Below are the density and volume per atom of 18 crystals of space group Pm. They were calculated with PBEsol. The program was GPAW. The mean atomic mass is not a result of the calculations. It follows from the formula of each crystal.

| crystal | density (g/cm³) | volume per atom (Å³) | mean atomic mass (u) |
|---|---|---|---|
| TaWTe3Se | 9.5 | 23.99 | 138 |
| CuAg5Bi2 | 11.1 | 19.14 | 128 |
| Pt8Si7Ge | 12.6 | 15.11 | 114 |
| CoPt3SiGe3 | 12.3 | 14.98 | 111 |
| Zn2Hg2Se3S | 6.7 | 24.71 | 100 |
| In6As5P | 5.5 | 27.59 | 91 |
| Ge5Sn3 | 5.5 | 27.09 | 90 |
| TiTaSiGe | 8.9 | 15.36 | 82 |
| Ni3PdGe4 | 8.6 | 13.83 | 72 |
| Si4Ge11Sn | 4.7 | 22.81 | 64 |
| MgZn2CdS4 | 3.9 | 21.31 | 49 |
| HfTi7Si7Ge | 5.4 | 14.98 | 49 |
| Si4Ge2SnC | 4.2 | 19.30 | 49 |
| HfSi5Ge3C3 | 5.2 | 15.25 | 48 |
| HfTiV2O8 | 3.8 | 16.64 | 38 |
| Si6SnC | 3.4 | 18.36 | 37 |
| Zr3Si3N8 | 4.1 | 13.49 | 34 |
| Si5C3 | 2.9 | 12.57 | 22 |

In most cases, the crystal with the higher mean atomic mass also has the higher density. In6As5P and Ni3PdGe4 form an exception. In6As5P has the higher mean atomic mass of the two, with 91 u against 72 u. Its density, however, is lower, with 5.5 g/cm³ against 8.6 g/cm³. In6As5P is less dense than Ni3PdGe4, although its atoms are heavier. The reason is the space they occupy. The volume per atom of In6As5P is 27.59 Å³, against 13.83 Å³ for Ni3PdGe4. Since density is mean atomic mass over volume per atom, this explains the difference. The 4 crystals that contain carbon have a mean density of 3.9 g/cm³. The remaining crystals have a mean of 7.3 g/cm³. No crystal in the table has a density above that of Pt8Si7Ge, which is 12.6 g/cm³. None has a density below that of Si5C3, which is 2.9 g/cm³.